Table of density of states near the Fermi level and distance to the site's neighbours for lithium-doped crystals

The table below lists the density of states near the Fermi level and distance to the site's neighbours of 21 lithium-doped crystals. All values were calculated with r2SCAN in VASP.

```
crystal   crystal structure                      defect  DOS within 0.4 eV of the Fermi level (states/eV per atom)  mean distance to neighbours (Å)
ZnGeH6                  R-3  Li-doped, cell of 32 atoms                                                      0.109                             1.96
SnC                    R-3m  Li-doped, cell of 28 atoms                                                      0.149                             2.25
Al3NiCu               P-3m1  Li-doped, cell of 30 atoms                                                      0.191                             2.59
MgHfB4                 Pmmm  Li-doped, cell of 24 atoms                                                      0.214                             2.49
AlCu                WC type  Li-doped, cell of 36 atoms                                                      0.231                             2.68
CdSnB4                 Pmmm  Li-doped, cell of 24 atoms                                                      0.247                             2.67
Al3CuAg                P3m1  Li-doped, cell of 30 atoms                                                      0.268                             2.66
NaCu2           cubic Laves  Li-doped, cell of 24 atoms                                                      0.274                             2.62
AlAg                   P3m1  Li-doped, cell of 32 atoms                                                      0.309                             2.89
SrCu2As2             I4/mmm  Li-doped, cell of 25 atoms                                                      0.318                             2.53
MgCuSn         half-Heusler  Li-doped, cell of 24 atoms                                                      0.337                             2.67
CaCdAu2             Heusler  Li-doped, cell of 32 atoms                                                      0.366                             3.08
GeSb2Te4               R-3m  Li-doped, cell of 28 atoms                                                      0.413                             2.94
Mg                      fcc  Li-doped, cell of 27 atoms                                                      0.438                             3.15
PtTe              NiAs type  Li-doped, cell of 32 atoms                                                      0.508                             2.86
HfBe2                P6/mmm  Li-doped, cell of 36 atoms                                                      0.524                             2.26
YAlNi                 P-62m  Li-doped, cell of 27 atoms                                                      0.695                             2.91
GaFe              CsCl type  Li-doped, cell of 32 atoms                                                      0.777                             2.67
YZn               CsCl type  Li-doped, cell of 32 atoms                                                      0.801                             3.15
Mg2Sc              P6_3/mmc  Li-doped, cell of 24 atoms                                                      0.980                             3.22
Ti3Au                 Pm-3n  Li-doped, cell of 32 atoms                                                      1.056                             2.87
```

Crystals with a higher density of states near the Fermi level tended to have a larger distance to the site's neighbours as well. This did not hold for Li-doped HfBe2 and Li-doped AlCu. The density of states near the Fermi level of Li-doped HfBe2 was higher, 0.524 states/eV per atom against 0.231 states/eV per atom, yet its distance to the site's neighbours was smaller, 2.26 Å against 2.68 Å. The distance to the site's neighbours ranged from 1.96 Å for Li-doped ZnGeH6 to 3.22 Å for Li-doped Mg2Sc.